### Calculated values of effective electron mass and volume per atom for crystals that contain indium

In the table that follows, 11 crystals that contain indium are listed together with their effective electron mass and volume per atom. These values were not measured but calculated, with AM05 in VASP. The mean atomic mass was derived from the formula of each crystal rather than from the calculations.

```
crystal        structure  electron mass (mₑ)  mean atomic mass (u)  volume per atom (Å³)
Al3InSb2AsP           Cm               0.272                 68.15                26.625
In2SiGeO7             Cm               0.302                 40.21                12.544
Sc2AlIn2N5          R-3m               0.433                 41.66                11.159
ScAlIn2N4             Cm               0.196                 44.70                13.811
Ga3In2P5             R3m               0.116                 59.37                22.242
Y2In3N5             R-3m               0.157                 59.23                13.217
GaInHgTe4            I-4               0.066                127.93                33.397
AlInB2O6             R-3               0.641                 25.94                 9.188
SrTiIn2O6            R32               1.064                 46.11                13.329
AlGa2InSb2AsP         Cm               0.044                 78.83                26.367
InPS4                I-4               0.411                 45.67                25.099
```

Where the mean atomic mass was higher, the effective electron mass was mostly smaller. One exception was SrTiIn2O6: its mean atomic mass was higher than that of In2SiGeO7 (46.11 u against 40.21 u), yet its effective electron mass, 1.064 mₑ, was larger than the 0.302 mₑ of In2SiGeO7. The largest effective electron mass in the table was that of SrTiIn2O6, 1.064 mₑ, and the smallest was that of AlGa2InSb2AsP, 0.044 mₑ.